Using UPET at the PET-MAD-S 1.6+D3(BJ) level, we have calculated the lattice parameter b, density and lattice parameter c of 11 crystals of space group P1 that contain bromine, and the table below sets them side by side. The mean atomic mass in the table is not a result of the calculations but follows directly from the formula.

```
crystal     b (Å)  density (g/cm³)  mean atomic mass (u)  c (Å)
Be4I5Br3     6.92             3.98                  75.9  8.289
ZrHfBr7Cl    6.63             4.54                  86.4  7.754
Zr2Br7Cl     6.62             4.08                  77.7  7.747
Zr2Br5Cl3    6.51             3.74                  68.8  7.682
HfTiBr5Cl3   6.37             4.16                  73.2  7.636
ZrHfBr3Cl5   6.48             3.88                  68.7  7.558
Zr2Br3Cl5    6.49             3.39                  59.9  7.555
YTaBr2Cl6    6.33             3.66                  64.2  7.504
Ti2Br3Cl5    6.29             3.18                  51.3  7.415
HfTiBrCl7    6.33             3.44                  55.4  7.240
Nb2Br3Cl5    6.89             3.81                  60.3  7.222
```

In the table, Be4I5Br3 has the largest lattice parameter c and Nb2Br3Cl5 the smallest, with values of 8.289 Å and 7.222 Å respectively. The table suggests that the lattice parameter c generally follows the mean atomic mass: crystals whose mean atomic mass is higher mostly have a lattice parameter c that is larger too. Nb2Br3Cl5 is one case that doesn't fit. Its mean atomic mass of 60.3 u is higher than the 51.3 u of Ti2Br3Cl5. Its lattice parameter c of 7.222 Å is smaller than the 7.415 Å of Ti2Br3Cl5.

We should keep in mind that such calculations say nothing about whether every one of these crystals can be made. Some of them are known only on paper.